The table lists longitudinal speed of sound and effective hole mass for 11 crystals with the half-Heusler structure. All values are calculated with LDA in GPAW 26.7.0.

```
crystal  longitudinal speed of sound (km/s)  hole mass (mₑ)
HfPdGe                                  4.7           0.459
HfPtSi                                  4.8           0.451
TiCoBi                                  4.8           0.673
HfRhAs                                  4.8           0.269
TiIrSb                                  5.0           0.573
HfNiGe                                  5.2           0.546
ZrRhAs                                  5.6           0.369
TiRhAs                                  5.9           0.594
TiNiGe                                  6.6           0.884
ZrCoP                                   6.9           1.197
TiCoP                                   7.9           1.368
```

Where effective hole mass is larger, longitudinal speed of sound is mostly higher as well. Against the trend, TiCoBi has a larger effective hole mass than ZrRhAs, 0.673 mₑ against 0.369 mₑ, while its longitudinal speed of sound of 4.8 km/s is lower than the 5.6 km/s of ZrRhAs.

HfPdGe and HfRhAs are a further exception: HfPdGe has the larger effective hole mass (0.459 mₑ against 0.269 mₑ), yet its longitudinal speed of sound is lower (4.7 km/s against 4.8 km/s). For the 3 crystals that contain cobalt, the mean effective hole mass is 1.079 mₑ, compared with 0.518 mₑ for the rest. Effective hole mass is largest for TiCoP (1.368 mₑ) and smallest for HfRhAs (0.269 mₑ). TiRhAs 0.594 mₑ, ZrRhAs 0.369 mₑ, HfRhAs 0.269 mₑ: only one element changes, down a group, and effective hole mass decreases each time.